Calculated values for crystals that contain aluminium, maximum zone-centre phonon frequency without LO shift, minimum optical phonon frequency and mean nearest-neighbour distance

This memo covers 7 crystals that contain aluminium. Their maximum zone-centre phonon frequency without LO shift, minimum optical phonon frequency and mean nearest-neighbour distance come from SevenNet-0+D3(BJ) calculations run in SevenNet 0.13.0 and are given in the table that follows. Do not count the mean atomic mass among the computed results. It is fixed by the formula.

```json
[
  {"crystal": "Sc3AlN4", "structure": "P-43m", "max. phonon at Γ, no LO shift (cm⁻¹)": 688, "mean atomic mass (u)": 27, "min. optical phonon at Γ (cm⁻¹)": 212.5, "mean nearest-neighbour distance (Å)": 1.995},
  {"crystal": "Na3AlGeSe", "structure": "Ima2", "max. phonon at Γ, no LO shift (cm⁻¹)": 352, "mean atomic mass (u)": 41, "min. optical phonon at Γ (cm⁻¹)": 56.2, "mean nearest-neighbour distance (Å)": 2.730},
  {"crystal": "YAlO3", "structure": "R-3c", "max. phonon at Γ, no LO shift (cm⁻¹)": 758, "mean atomic mass (u)": 33, "min. optical phonon at Γ (cm⁻¹)": -49.9, "mean nearest-neighbour distance (Å)": 1.966},
  {"crystal": "YAlO3", "structure": "R3m", "max. phonon at Γ, no LO shift (cm⁻¹)": 655, "mean atomic mass (u)": 33, "min. optical phonon at Γ (cm⁻¹)": -80.8, "mean nearest-neighbour distance (Å)": 2.065},
  {"crystal": "Al2O3", "structure": "R-3c", "max. phonon at Γ, no LO shift (cm⁻¹)": 737, "mean atomic mass (u)": 20, "min. optical phonon at Γ (cm⁻¹)": 284.6, "mean nearest-neighbour distance (Å)": 1.863},
  {"crystal": "ScAl2GaN4", "structure": "P-42m", "max. phonon at Γ, no LO shift (cm⁻¹)": 718, "mean atomic mass (u)": 28, "min. optical phonon at Γ (cm⁻¹)": 198.0, "mean nearest-neighbour distance (Å)": 1.938},
  {"crystal": "MgAlInO4", "structure": "Imma", "max. phonon at Γ, no LO shift (cm⁻¹)": 642, "mean atomic mass (u)": 33, "min. optical phonon at Γ (cm⁻¹)": 94.8, "mean nearest-neighbour distance (Å)": 1.988}
]
```

The minimum optical phonon frequency spans a range from -80.8 cm⁻¹ for YAlO3 (R3m) up to 284.6 cm⁻¹ for Al2O3. In most rows, a higher mean atomic mass is paired with a lower minimum optical phonon frequency. Treat this as a tendency, not a rule. A counterexample: Na3AlGeSe (mean atomic mass 41 u, minimum optical phonon frequency 56.2 cm⁻¹) and YAlO3 (R3m) (mean atomic mass 33 u, minimum optical phonon frequency -80.8 cm⁻¹). The mean atomic mass of Na3AlGeSe is higher, yet its minimum optical phonon frequency is higher. In the phonon table, a negative frequency stands for an imaginary one. When such a value appears, the structure is not stable in the form given and should not be treated as a stable result. Whether all of these crystals can be made is not something these calculations show, and a few exist only on paper.